The following table reports calculated values of the surface energy and band gap for 20 films that contain oxygen, obtained at the PBEsol level in CP2K 2026.2.

```
crystal        crystal structure   film  surface energy (J/m²)  band gap (eV)
CoPtO2(11-20)               R-3m  4.2 Å                    2.1           0.00
AlCoO3(0001)                 R-3  4.3 Å                    1.9           0.89
HfO2(001)                 rutile  6.4 Å                    1.9           4.33
CoPdO2(11-20)               R-3m  7.0 Å                    1.8           0.00
RuO2(100)               P4_2/mnm  8.9 Å                    1.7           0.00
AlGaO3(11-20)                R3m  6.2 Å                    1.5           2.29
NbNO(110)                 I4_1md  7.0 Å                    1.5           1.81
IrWO4(001)                P2_1/c  7.8 Å                    1.4           0.00
In2O3(0001)                 R-3c  9.7 Å                    1.3           1.42
VO2(001)                  rutile  5.6 Å                    1.2           0.00
RuWO4(010)                  Cmmm  6.8 Å                    1.2           0.00
Sr2PdO3(010)                Immm  7.9 Å                    1.2           0.00
LaLuO3(11-20)               P3m1  3.7 Å                    1.0           2.93
InCuO2(11-20)               R-3m  8.3 Å                    1.0           0.17
LiInO2(001)             I4_1/amd  9.3 Å                    0.8           1.04
Nb2O5(100)                  C2/m  6.4 Å                    0.8           1.87
Ta2O5(110)                  Cmmm  7.4 Å                    0.7           2.71
CdO(11-20)              wurtzite  3.6 Å                    0.7           1.12
AgO(101)                P4_2/mmc  5.6 Å                    0.6           0.00
CrPbO4(010)                 Cmmm  6.7 Å                    0.5           0.00
```

No consistent connection between the surface energy and the band gap emerges from these data.